Crystals of space group P2_1/m and their calculated volume per atom, formation energy and density

I ran PET-MAD-S 1.6 calculations in UPET for 16 crystals of space group P2_1/m, and the table gives the resulting volume per atom, formation energy and density. The mean atomic mass requires no calculation beyond the formula itself.

| crystal | volume per atom (Å³) | formation energy (eV/atom) | density (g/cm³) | mean atomic mass (u) |
|---|---|---|---|---|
| TiTaSi4 | 14.3 | -0.4487 | 6.593 | 56.9 |
| Sc2GaInN4 | 11.2 | -1.1055 | 6.142 | 41.3 |
| TaMoAs2 | 17.1 | -0.4199 | 10.372 | 106.7 |
| NbW | 17.0 | -0.0378 | 13.537 | 138.4 |
| Hf2GeN4 | 14.7 | -1.1842 | 7.855 | 69.4 |
| Zr2HfN3 | 12.0 | -1.9640 | 9.297 | 67.2 |
| ZrRuSi | 16.0 | -0.9425 | 7.610 | 73.5 |
| Ge2SiN4 | 11.6 | -0.5577 | 4.680 | 32.8 |
| Si2GeSb4 | 32.8 | 0.3843 | 4.454 | 88.0 |
| SiSn2Pb | 32.7 | 0.1882 | 5.992 | 118.2 |
| HfTiSi2 | 15.9 | -0.8130 | 7.367 | 70.6 |
| Al6Se7 | 21.3 | -0.7409 | 4.283 | 55.0 |
| InAu2Sb | 22.3 | -0.0875 | 11.756 | 157.6 |
| TiNbSi4 | 14.4 | -0.5083 | 4.860 | 42.2 |
| TiVSi4 | 13.4 | -0.4294 | 4.372 | 35.2 |
| ZrTiSi2 | 16.3 | -0.8657 | 4.965 | 48.8 |

At the upper end of the volume per atom values is Si2GeSb4 with 32.8 Å³. At the lower end is Sc2GaInN4 with 11.2 Å³. As a rule, though not without exceptions, a higher mean atomic mass goes together with a larger volume per atom in this table. This does not hold for ZrRuSi and Al6Se7. Although the mean atomic mass of ZrRuSi is higher (73.5 u compared with 55.0 u), its volume per atom is smaller (16.0 Å³ compared with 21.3 Å³). A mean volume per atom of 12.4 Å³ is found for the 4 crystals that contain nitrogen, compared with 19.5 Å³ for the remainder.